For 11 crystals of three elements, the elastic constant C11, maximum zone-centre phonon frequency without LO shift and longitudinal speed of sound were calculated with PBEsol, using the unnamed code. The results are collected in the following table.

```
crystal  structure  C11 (GPa)  max. phonon at Γ, no LO shift (cm⁻¹)  longitudinal speed of sound (km/s)
AgAuSn         R3m      94.88                                   148                                3.10
TaRh6Mo      P-6m2     516.29                                   252                                6.18
ZrTiGe         R3m     119.60                                   285                                4.98
Hf2AlN    P6_3/mmc     314.04                                   548                                5.44
Ta2BP         R-3m     386.32                                   640                                5.74
NbWMo2       F-43m     470.55                                   248                                5.88
ZrNb3N4      P-6m2     590.96                                   656                                8.41
Hf4TiN5     I4/mmm     512.30                                   643                                6.44
Li2AuP    P6_3/mmc     156.34                                   438                                4.05
TiAl2Rh       P3m1     181.43                                   342                                6.04
MgRh2O4     spinel     234.79                                   606                                6.32
```

In most cases, a crystal with a higher elastic constant C11 than another also had a higher longitudinal speed of sound. An exception was found in NbWMo2 and MgRh2O4. Although the elastic constant C11 was higher for NbWMo2 (470.55 GPa) than for MgRh2O4 (234.79 GPa), the longitudinal speed of sound of NbWMo2 was lower: 5.88 km/s against 6.32 km/s. The highest longitudinal speed of sound in the table was that of ZrNb3N4, 8.41 km/s, and the lowest was that of AgAuSn, 3.10 km/s.